# Crystals that contain aluminium: volume per atom, density, band gap and formation energy

The following table holds calculated volume per atom, density, band gap and formation energy for 11 crystals that contain aluminium. We run all calculations with SCAN in GPAW 26.7.0.

```
crystal,structure,volume per atom (Å³),density (g/cm³),band gap (eV),formation energy (eV/atom)
MgAl,CsCl type,19.4,2.20,0.000,0.07
Al3Ni2,P-3m1,13.4,4.93,0.000,-0.71
AlP,zinc blende,20.5,2.35,1.924,-0.76
Al2GaInP4,Cm,21.6,3.48,1.792,-0.57
Al3As2P,I-4m2,22.0,3.29,1.767,-0.65
Al3Rh,Cu3Au type,14.2,5.39,0.000,-0.61
AlGa4As5,I-4,22.8,4.95,1.129,-0.43
AlPt,CsCl type,14.0,13.18,0.000,-1.18
AlGa,CsCl type,16.8,4.77,0.000,0.06
MgAl,WC type,19.2,2.22,0.000,0.04
AlRu,CsCl type,13.1,8.10,0.000,-0.84
```

The table shows a tendency for volume per atom and band gap to rise together. One departure is seen for AlGa4As5, whose volume per atom of 22.8 Å³ is larger than the 20.5 Å³ of AlP, while its band gap of 1.129 eV is smaller than the 1.924 eV of AlP. The 3 crystals that contain phosphorus have a mean volume per atom of 21.4 Å³, the others one of 16.6 Å³. At the top of the range for volume per atom stands AlGa4As5 with 22.8 Å³. At the bottom stands AlRu with 13.1 Å³.